# Results for sheets that contain lutetium: band gap and mean nearest-neighbour distance

This table gives the band gap and mean nearest-neighbour distance of 8 sheets that contain lutetium as calculated with PBE+D3(BJ) in VASP.

```
crystal            form  band gap (eV)  mean nearest-neighbour distance (Å)
LuNbSe6        2 layers            0.0                               2.5854
LuNbS6     single layer            0.0                               2.3083
LaLuTe6    single layer            0.0                               3.1125
LuTaSe2S2  single layer            0.0                               2.5274
LaLuGeI2   single layer            0.3                               3.0273
LuInAsCl   single layer            1.7                               2.7946
LuTlAsCl   single layer            1.8                               2.8153
LuScBr2O2  single layer            3.5                               2.4358
```

For this set of crystals, knowing the band gap says little about the mean nearest-neighbour distance.